Calculated volume per atom, density and formation energy of crystals of space group P2_1/m that contain silicon

The table gives volume per atom, density and formation energy for 14 crystals of space group P2_1/m that contain silicon, calculated with SevenNet-0 in SevenNet. Mean atomic mass is not a calculated result. It follows from the formula.

```
crystal     volume per atom (Å³)  mean atomic mass (u)  density (g/cm³)  formation energy (eV/atom)
Si3Ge                      21.29                    39             3.06                        0.00
ZrHfSi2                    17.51                    81             7.73                       −0.89
PdPtSiGe                   16.03                   101            10.41                       −0.57
Pd2SiGe                    15.75                    78             8.26                       −0.51
PdPt3Si4                   15.33                   100            10.89                       −0.65
TiNbSi4                    14.76                    42             4.75                       −0.57
NiPt3Si4                   14.62                    95            10.73                       −0.63
Ti2CoPtSi2                 14.00                    68             8.02                       −0.95
Na2SiSnCO7                 13.83                    26             3.17                       −2.01
NiPdSi2                    13.74                    55             6.69                       −0.53
CoNi2PtSi4                 12.84                    60             7.82                       −0.57
Ni4Si3Ge                   12.54                    49             6.48                       −0.45
Li2SiSnCO7                 12.29                    24             3.20                       −2.02
Ge2SiN4                    11.94                    33             4.56                       −0.45
```

Of the crystals listed, PdPt3Si4 has the highest density (10.89 g/cm³). The lowest belongs to Si3Ge (3.06 g/cm³). Crystals with a higher mean atomic mass mostly have a higher density as well.

One exception: Si3Ge has a higher mean atomic mass than Li2SiSnCO7, 39 u against 24 u, but a lower density, 3.06 g/cm³ against 3.20 g/cm³. Why is Si3Ge less dense than Li2SiSnCO7 when its atoms are heavier? They take up more room, at 21.29 Å³ per atom against 12.29 Å³. Density is mean atomic mass over volume per atom, and here the volume wins. Likewise for ZrHfSi2 and Ti2CoPtSi2. The mean atomic mass of ZrHfSi2 is higher (81 u against 68 u), but its density is lower (7.73 g/cm³ against 8.02 g/cm³). Volume per atom explains it. For ZrHfSi2 it is 17.51 Å³, for Ti2CoPtSi2 only 14.00 Å³. Since density is mean atomic mass divided by this volume, ZrHfSi2 ends up less dense even with its heavier atoms. Taking the 5 crystals that contain platinum, the density averages 9.57 g/cm³, against 5.32 g/cm³ for the remainder.